Listed here are 8 crystals that contain lithium together with their formation energy, net spin moment per atom and band gap, each value having been calculated at the PBEsol level in VASP.

```json
[
  {"crystal": "LiZr2FeO6", "structure": "Amm2", "formation energy (eV/atom)": -2.4139, "net moment per atom (μB)": 0.5, "band gap (eV)": 0.4},
  {"crystal": "Ca3LiRuO6", "structure": "R-3c", "formation energy (eV/atom)": -2.3733, "net moment per atom (μB)": 0.3, "band gap (eV)": 0.2},
  {"crystal": "Li2TiCoO4", "structure": "P2/m", "formation energy (eV/atom)": -2.1928, "net moment per atom (μB)": 0.1, "band gap (eV)": 0.0},
  {"crystal": "Li2NbOsO6", "structure": "R-3", "formation energy (eV/atom)": -1.9910, "net moment per atom (μB)": 0.2, "band gap (eV)": 0.0},
  {"crystal": "Li3ZnCo2O6", "structure": "C2/m", "formation energy (eV/atom)": -1.5692, "net moment per atom (μB)": 0.1, "band gap (eV)": 0.0},
  {"crystal": "Li2CoCl4", "structure": "Cmmm", "formation energy (eV/atom)": -1.3054, "net moment per atom (μB)": 0.4, "band gap (eV)": 0.0},
  {"crystal": "KLiCrCl6", "structure": "F-43m", "formation energy (eV/atom)": -1.2961, "net moment per atom (μB)": 0.2, "band gap (eV)": 0.0},
  {"crystal": "CaLi9Co2", "structure": "P6/mmm", "formation energy (eV/atom)": 0.2661, "net moment per atom (μB)": 0.2, "band gap (eV)": 0.0}
]
```

A larger band gap is usually accompanied by a lower formation energy in this table. Averaged over the 5 crystals that contain oxygen, the formation energy is −2.1080 eV/atom. For the remaining crystals the average is −0.7785 eV/atom. Among the crystals in the table, CaLi9Co2 has the highest formation energy, at 0.2661 eV/atom, while LiZr2FeO6 has the lowest, at −2.4139 eV/atom.